### Calculated volume per atom, density, lattice parameter c and formation energy for crystals of space group P-42m that contain nitrogen

The following 7 crystals of space group P-42m that contain nitrogen were calculated with SevenNet-l3i5+D3(BJ) in SevenNet, and the table reports their volume per atom, density, lattice parameter c and formation energy.

| crystal | volume per atom (Å³) | density (g/cm³) | c (Å) | formation energy (eV/atom) |
|---|---|---|---|---|
| Y2GaInN4 | 15.73 | 5.5 | 4.87 | -0.84 |
| ScAlB2N4 | 8.81 | 3.5 | 4.28 | -0.93 |
| Y2ScAlN4 | 15.02 | 4.2 | 4.87 | -1.48 |
| Sc2GaInN4 | 13.85 | 5.0 | 4.74 | -0.99 |
| GaInB2N4 | 9.20 | 5.9 | 4.48 | -0.30 |
| Al2GaInN4 | 11.84 | 5.2 | 4.56 | -0.87 |
| ScAlGa2N4 | 11.93 | 4.7 | 4.53 | -1.06 |

Crystals with a larger lattice parameter c tend to have a larger volume per atom as well, although the trend is not without exceptions. The trend does not hold for Al2GaInN4 and ScAlGa2N4. Although the lattice parameter c of Al2GaInN4 is larger (4.56 Å compared with 4.53 Å), its volume per atom of 11.84 Å³ is smaller than the 11.93 Å³ of ScAlGa2N4.